Formation energy, elastic constant C44 and bulk modulus across crystals of space group P4/mmm that contain iridium

We run PET-OMat-S calculations in UPET 0.3.1 on 10 crystals of space group P4/mmm that contain iridium and collect their formation energy, elastic constant C44 and bulk modulus in the table below.

```
crystal     formation energy (eV/atom)  C44 (GPa)  bulk modulus (GPa)
Al2PtIr                        −0.9393      85.25               200.2
Al4Co2NiIr                     −0.6848     125.81               180.3
AlRh2Ir                        −0.4168     140.01               227.9
TaCo2Ir                        −0.4020     187.80               257.1
Ga2IrRu                        −0.3619      79.88               205.9
PdIrSi2                        −0.2593       6.42               178.4
MnNi5Ir6                       −0.0016     173.93               250.8
Cu7Ir                           0.0536      89.88               161.1
Co2AgIr                         0.3679      96.46               175.3
NiAgIr2                         0.4062     105.07               220.8
```

Of all these crystals, PdIrSi2 shows the lowest elastic constant C44 at 6.42 GPa, while TaCo2Ir reaches 187.80 GPa, the highest elastic constant C44 here. The table shows a clear tendency. Crystals whose bulk modulus is higher mostly have an elastic constant C44 that is higher too. One exception shows up with Ga2IrRu and Co2AgIr: Ga2IrRu has the higher bulk modulus (205.9 GPa against 175.3 GPa), and still its elastic constant C44 is lower, 79.88 GPa against 96.46 GPa. The bulk modulus doesn't separate PdIrSi2 from Co2AgIr (178.4 GPa against 175.3 GPa), but the elastic constant C44 does: 6.42 GPa against 96.46 GPa.